**Mean nearest-neighbour distance, effective electron mass and minimum direct gap of crystals that contain cadmium**

This table records the calculated mean nearest-neighbour distance, effective electron mass and minimum direct gap for 8 crystals that contain cadmium. All calculations were done with r2SCAN in the unnamed plane-wave code.

| crystal | structure | mean nearest-neighbour distance (Å) | electron mass (mₑ) | minimum direct gap (eV) |
|---|---|---|---|---|
| Cd5Se4S | Imm2 | 2.6112 | 0.104 | 1.09 |
| MgCd2Se3 | Cmc2_1 | 2.6011 | 0.152 | 1.75 |
| Zn3Cd2Te3Se2 | Cm | 2.5607 | 0.104 | 1.20 |
| Cd3P2 | Ia-3 | 2.5591 | 0.046 | 0.48 |
| Be3CdTe2S2 | R3m | 2.3175 | 0.295 | 1.81 |
| ZnCdSn2O6 | R3 | 2.0599 | 0.212 | 2.06 |
| Ta2ZnCdO7 | Imma | 2.0192 | 0.336 | 2.72 |
| Mg2Zn3CdO6 | Cm | 1.9831 | 0.250 | 1.62 |

Across the table, the mean nearest-neighbour distance was generally smaller for crystals whose effective electron mass was larger. Comparing MgCd2Se3 with Cd3P2 went against the tendency: the effective electron mass of MgCd2Se3 was larger (0.152 mₑ against 0.046 mₑ), yet its mean nearest-neighbour distance was larger (2.6011 Å against 2.5591 Å). In this set, the mean nearest-neighbour distance was largest for Cd5Se4S, with 2.6112 Å, and smallest for Mg2Zn3CdO6, with 1.9831 Å. The results did not tell us which of these crystals can actually be made, and some of them have so far existed only on paper.